Below are the maximum atomic spin moment and work function of 7 single layers. Each value was computed with r2SCAN+rVV10 in VASP 6.6.1. Structural relaxation preceded the calculations and was done with r2SCAN.

| crystal | max. spin moment of an atom (μB) | work function (eV) |
|---|---|---|
| MnBrO | 3.879 | 6.2 |
| HfVSe2S2 | 1.348 | 6.0 |
| HfVTeSeS2 | 1.480 | 5.6 |
| VWSe4 | 0.949 | 5.6 |
| HfVTe2S2 | 1.534 | 5.4 |
| VSe2 | 1.338 | 5.4 |
| FeH2O2 | 3.674 | 1.3 |

No crystal in the table exceeds the work function of MnBrO, which is 6.2 eV, and none falls below that of FeH2O2, which is 1.3 eV. Knowing the work function of a crystal in this table does not allow a useful estimate of its maximum atomic spin moment.